# Mean nearest-neighbour distance, minimum optical phonon frequency, maximum zone-centre phonon frequency without LO shift and density in crystals that contain oxygen

This table gives calculated mean nearest-neighbour distance, minimum optical phonon frequency, maximum zone-centre phonon frequency without LO shift and density of 6 crystals that contain oxygen. The calculations were done with PET-OMat-S+D3(BJ) in UPET.

| crystal | structure | mean nearest-neighbour distance (Å) | min. optical phonon at Γ (cm⁻¹) | max. phonon at Γ, no LO shift (cm⁻¹) | density (g/cm³) |
|---|---|---|---|---|---|
| La2SO2 | P-3m1 | 2.5332 | 102.7 | 400.6 | 5.85 |
| PbTiO3 | cubic perovskite | 2.1354 | -167.8 | 480.4 | 8.20 |
| In2O3 | Cmc2_1 | 2.1187 | 39.2 | 608.8 | 7.19 |
| K3LiCr2O8 | P-3m1 | 1.9180 | 42.9 | 960.8 | 2.85 |
| GaInCu2O4 | R-3m | 1.9099 | 37.3 | 710.6 | 6.24 |
| MgMn2O8 | P-3m1 | 1.6444 | -61.4 | 1013.0 | 2.81 |

The highest density belongs to PbTiO3 with 8.20 g/cm³, the lowest density to MgMn2O8 with 2.81 g/cm³. Most crystals with a higher maximum zone-centre phonon frequency without LO shift have a lower density, with some exceptions. The trend does not always hold. In2O3 has a higher maximum zone-centre phonon frequency without LO shift than La2SO2 (608.8 cm⁻¹ against 400.6 cm⁻¹), yet its density is higher: 7.19 g/cm³ compared with 5.85 g/cm³. The table reports imaginary phonon frequencies as negative numbers. Where one appears, the structure is not stable in this form.